# Distance to the site's neighbours, change in volume per atom and density of states near the Fermi level of point defects in crystals that contain hafnium

Here are 19 point defects in crystals that contain hafnium with their distance to the site's neighbours, change in volume per atom and density of states near the Fermi level. The values come from PBEsol calculations run in the unnamed code.

| crystal | crystal structure | defect | mean distance to neighbours (Å) | change in volume (%) | DOS within 0.4 eV of the Fermi level (states/eV per atom) |
|---|---|---|---|---|---|
| ZrHfTi2N4 | C2/m | V-doped, cell of 32 atoms | 2.149 | -0.5 | 0.40 |
| ZrHfTiN3 | P3m1 | V-doped, cell of 24 atoms | 2.180 | -1.9 | 0.38 |
| Zr3HfC4 | Cmmm | Mo-doped, −2.4% biaxial strain in the (110) plane, cell of 32 atoms | 2.240 | -0.8 | 0.22 |
| Hf8CN4 | R-3m | O-doped, cell of 26 atoms | 2.260 | -0.1 | 0.44 |
| HfMoCN | P3m1 | Ti-doped, cell of 36 atoms | 2.265 | -1.0 | 0.38 |
| Hf2Ta3C5 | R-3m | 20% N | 2.268 | -0.9 | 0.27 |
| HfTiCN | R-3m | 25% B | 2.285 | 1.4 | 0.36 |
| HfNi2Si2 | I4/mmm | 25% Cu | 2.289 | 1.0 | 0.44 |
| ZrHfCO | R3m | N-doped, cell of 28 atoms | 2.305 | -0.1 | 0.28 |
| Zr2HfN3 | P-3m1 | 11.1% Na | 2.330 | 0.1 | 0.28 |
| ZrHfN2 | P4/mmm | O-doped, +1% biaxial strain in the (001) plane, cell of 32 atoms | 2.366 | 0.2 | 0.31 |
| Zr3HfNb2N6 | P-6m2 | 8.33% Sn | 2.383 | 0.9 | 0.33 |
| Hf2CO | R-3m | 14.3% S | 2.417 | 2.7 | 0.33 |
| HfC | rock salt | 3.7% F | 2.434 | 0.5 | 0.17 |
| HfN | rock salt | Cl-doped, cell of 54 atoms | 2.478 | 1.8 | 0.32 |
| HfSi2 | Cmcm | 12.5% Ga | 2.699 | 1.0 | 0.18 |
| HfPt3 | P6_3/mmc | Y-doped, cell of 32 atoms | 2.853 | 0.7 | 0.35 |
| HfNi2 | cubic Laves | Zr-doped, cell of 24 atoms | 2.872 | 0.2 | 0.78 |
| Hf2SiC | Pmn2_1 | Bi-doped, cell of 32 atoms | 2.961 | 3.6 | 0.47 |

Density of states near the Fermi level and change in volume per atom show no clear connection in this set of crystals. Of all the crystals here, HfC with 3.7% F has the lowest density of states near the Fermi level, 0.17 states/eV per atom, and Zr-doped HfNi2 the highest, 0.78 states/eV per atom.